Minimum direct gaps of crystals that contain oxygen

For 13 crystals that contain oxygen, I calculated minimum direct gaps with PBE in CP2K, and the table collects them. Structures came from an earlier relaxation with PBEsol. Keep in mind that the mean atomic mass is simply worked out from the formula.

| crystal | minimum direct gap (eV) | mean atomic mass (u) |
|---|---|---|
| HfSi2O6 (C222) | 5.224 | 36.74 |
| TaAlO4 (Pnc2) | 3.943 | 45.32 |
| YNbO4 (C2/c) | 3.793 | 40.97 |
| WGe3Pb3O12 (R3) | 3.721 | 63.96 |
| Zn2Al3GaO8 (R-3m) | 3.641 | 29.24 |
| TiO2 (Pnma) | 3.342 | 26.62 |
| NaLiV2O6 (C2/c) | 3.174 | 22.78 |
| SrSc2ZrO6 (P2_1/c) | 3.060 | 36.48 |
| WSiO5 (Pm) | 2.738 | 41.70 |
| SrTi2GeO6 (P4/mmm) | 2.184 | 35.20 |
| Sr2TiO4 (I4/mmm) | 2.172 | 41.01 |
| TlSn2SbO6 (Amm2) | 1.253 | 65.96 |
| Cu8SO3 (P-42m) | 0.644 | 49.04 |

For Cu8SO3 the minimum direct gap is 0.644 eV, the smallest in the set, whereas HfSi2O6 reaches 5.224 eV, the largest. No clear trend links minimum direct gap to mean atomic mass in this set.